This table holds 14 copper vacancies. For each one it gives the maximum shift of a host atom and maximum atomic spin moment, as calculated with PBE in the unnamed plane-wave code.

```
crystal       crystal structure                                      defect  max. shift of a host atom (Å)  max. spin moment of an atom (μB)
Ba2NaCu2AgO4                P-1  Cu vacancy (8-fold site), cell of 29 atoms                           0.70                               0.1
TaCuO3                     Cmcm                Cu vacancy, cell of 29 atoms                           0.69                               0.3
ZnCdCu2F8                  Cccm  Cu vacancy (site 2 of 2), cell of 23 atoms                           0.33                               0.4
CdCu3O4                    P3m1  Cu vacancy (site 3 of 3), cell of 31 atoms                           0.29                               0.5
LaCuO2                     R-3m                Cu vacancy, cell of 31 atoms                           0.22                               0.1
Na6CuAuO4                  Cmmm                Cu vacancy, cell of 47 atoms                           0.19                               0.3
In2CuO4                  spinel                Cu vacancy, cell of 27 atoms                           0.19                               0.8
InCuO2                 P6_3/mmc                Cu vacancy, cell of 31 atoms                           0.12                               0.1
ScGaCu2O4                 P-3m1                Cu vacancy, cell of 31 atoms                           0.10                               0.1
AlInCu2O4                 P-3m1                Cu vacancy, cell of 31 atoms                           0.09                               0.1
FeCu2GeS4                 I-42m                Cu vacancy, cell of 31 atoms                           0.07                               3.0
AlGaCu2O4                 P-3m1                Cu vacancy, cell of 31 atoms                           0.06                               0.1
GaCuO2                 P6_3/mmc                Cu vacancy, cell of 31 atoms                           0.06                               0.1
Co2Cu                    I4/mmm                Cu vacancy, cell of 26 atoms                           0.04                               1.7
```

The maximum shift of a host atom ranges from 0.04 Å for the Cu vacancy in Co2Cu to 0.70 Å for the Cu vacancy in Ba2NaCu2AgO4. For these crystals, the maximum shift of a host atom and the maximum atomic spin moment do not seem to be related. Split the table in two. The 3 crystals that contain gallium have a mean maximum shift of a host atom of 0.07 Å. The remaining ones average 0.27 Å.